Crystals of space group Imm2: density and mean nearest-neighbour distance

For this table we took 11 crystals of space group Imm2 and ran LDA calculations in CP2K to get their density and mean nearest-neighbour distance. We did not compute the mean atomic mass. We just read it off the chemical formula.

```json
[
  {"crystal": "Al2GaAs2P", "density (g/cm³)": 3.93, "mean nearest-neighbour distance (Å)": 2.3780, "mean atomic mass (u)": 50.8},
  {"crystal": "Ga2InP3", "density (g/cm³)": 4.51, "mean nearest-neighbour distance (Å)": 2.3665, "mean atomic mass (u)": 57.9},
  {"crystal": "Mg2Cu3O5", "density (g/cm³)": 4.73, "mean nearest-neighbour distance (Å)": 1.9233, "mean atomic mass (u)": 31.9},
  {"crystal": "Ge2N2O", "density (g/cm³)": 4.74, "mean nearest-neighbour distance (Å)": 1.7648, "mean atomic mass (u)": 37.9},
  {"crystal": "Zr2SiGeO8", "density (g/cm³)": 5.46, "mean nearest-neighbour distance (Å)": 1.8404, "mean atomic mass (u)": 34.3},
  {"crystal": "Sc2GeTe2Se2", "density (g/cm³)": 5.50, "mean nearest-neighbour distance (Å)": 2.6592, "mean atomic mass (u)": 82.2},
  {"crystal": "Mg2Cd3O5", "density (g/cm³)": 5.52, "mean nearest-neighbour distance (Å)": 2.0409, "mean atomic mass (u)": 46.6},
  {"crystal": "GaIn4SbAs4", "density (g/cm³)": 5.71, "mean nearest-neighbour distance (Å)": 2.5644, "mean atomic mass (u)": 95.0},
  {"crystal": "Sn5Te2Se2S", "density (g/cm³)": 6.33, "mean nearest-neighbour distance (Å)": 2.9049, "mean atomic mass (u)": 103.9},
  {"crystal": "CdHg2S3", "density (g/cm³)": 6.85, "mean nearest-neighbour distance (Å)": 2.5161, "mean atomic mass (u)": 101.6},
  {"crystal": "Hg5TeSe2S2", "density (g/cm³)": 8.07, "mean nearest-neighbour distance (Å)": 2.6041, "mean atomic mass (u)": 135.3}
]
```

We saw mean atomic mass follow mean nearest-neighbour distance in the main, so that a larger mean nearest-neighbour distance usually went with a higher mean atomic mass. One exception was Mg2Cu3O5 against Ge2N2O. Mg2Cu3O5 had the larger mean nearest-neighbour distance (1.9233 Å against 1.7648 Å), yet its mean atomic mass was lower, 31.9 u against 37.9 u. Looking down the mean nearest-neighbour distance column, Sn5Te2Se2S came out on top with 2.9049 Å, while Ge2N2O was at the other end with 1.7648 Å.